For 9 crystals of space group P-6m2 that contain oxygen, the table gives effective electron mass, density, mean nearest-neighbour distance and minimum direct gap as calculated with LAK in VASP 6.6.1.

| crystal | electron mass (mₑ) | density (g/cm³) | mean nearest-neighbour distance (Å) | minimum direct gap (eV) |
|---|---|---|---|---|
| KBaGeO3F | 0.5 | 3.482 | 2.11 | 3.08 |
| LuSc2AlO6 | 0.6 | 5.237 | 2.02 | 4.26 |
| SrPt2PbO6 | 0.8 | 8.893 | 2.19 | 1.86 |
| SiGeO4 | 0.5 | 2.393 | 1.63 | 4.75 |
| SrHf2PbO6 | 0.5 | 7.904 | 2.24 | 3.25 |
| KCdGeO3F | 0.3 | 3.931 | 1.97 | 1.46 |
| SrSn2PbO6 | 0.7 | 6.748 | 2.24 | 3.18 |
| KSrGeO3F | 0.5 | 3.268 | 2.04 | 3.01 |
| SrTi2PbO6 | 1.0 | 5.825 | 2.14 | 2.18 |

At 8.893 g/cm³, the density of SrPt2PbO6 is the highest in the table. At 2.393 g/cm³, that of SiGeO4 is the lowest. A larger mean nearest-neighbour distance tends to go with a higher density. Against this tendency, KBaGeO3F has a larger mean nearest-neighbour distance than LuSc2AlO6 (2.11 Å against 2.02 Å) and yet a lower density (3.482 g/cm³ against 5.237 g/cm³). KSrGeO3F is a further exception: its mean nearest-neighbour distance is larger than that of KCdGeO3F (2.04 Å against 1.97 Å), yet its density is lower (3.268 g/cm³ against 3.931 g/cm³). For the 4 crystals that contain lead, the mean density is 7.343 g/cm³. For the rest it is 3.662 g/cm³.